For 20 crystals of three elements, the densities of states near the Fermi level were calculated with optB86b-vdW, using VASP. The values are collected below. Before these calculations, the structures had been relaxed with PBEsol. The mean atomic mass is not a calculated result. It follows directly from the formula.

<table>
<tr><th>crystal</th><th>structure</th><th>DOS within 0.2 eV of the Fermi level (states/eV per atom)</th><th>mean atomic mass (u)</th></tr>
<tr><td>Sc3CoC4</td><td>Immm</td><td>0.38</td><td>30</td></tr>
<tr><td>CoNi2Si6</td><td>Immm</td><td>0.15</td><td>38</td></tr>
<tr><td>CoNiSi4</td><td>R-3m</td><td>0.18</td><td>38</td></tr>
<tr><td>ZnAl4Pd</td><td>R-3m</td><td>0.31</td><td>47</td></tr>
<tr><td>TiNbSi2</td><td>Immm</td><td>0.48</td><td>49</td></tr>
<tr><td>Ni2Si2Ge</td><td>I4/mmm</td><td>0.47</td><td>49</td></tr>
<tr><td>Nb4CrN5</td><td>I4/mmm</td><td>0.45</td><td>49</td></tr>
<tr><td>TiGaNi</td><td>P-62m</td><td>0.62</td><td>59</td></tr>
<tr><td>Ti2TaAl3</td><td>Pmmm</td><td>0.64</td><td>60</td></tr>
<tr><td>NiIrSi4</td><td>R-3m</td><td>0.22</td><td>61</td></tr>
<tr><td>Rb2WCl6</td><td>Fm-3m</td><td>1.16</td><td>63</td></tr>
<tr><td>ZrTiGe2</td><td>Pmma</td><td>0.47</td><td>71</td></tr>
<tr><td>W3Mo2N5</td><td>Amm2</td><td>0.52</td><td>81</td></tr>
<tr><td>ZrPtSi2</td><td>Pmn2_1</td><td>0.28</td><td>86</td></tr>
<tr><td>W2Si3Ge</td><td>Amm2</td><td>0.11</td><td>87</td></tr>
<tr><td>CuAg2Sn</td><td>P2_1/m</td><td>0.25</td><td>99</td></tr>
<tr><td>TaSbSe5</td><td>I4mm</td><td>0.43</td><td>100</td></tr>
<tr><td>NiPtGe2</td><td>Pmn2_1</td><td>0.30</td><td>100</td></tr>
<tr><td>CuAuSn2</td><td>P-3m1</td><td>0.33</td><td>124</td></tr>
<tr><td>CdPbTe2</td><td>R-3m</td><td>0.12</td><td>144</td></tr>
</table>

There is no clear connection here between the density of states near the Fermi level and the mean atomic mass. Split by whether they contain tungsten, the crystals give mean densities of states near the Fermi level of 0.60 states/eV per atom (the 3 that do) and 0.36 states/eV per atom (the rest).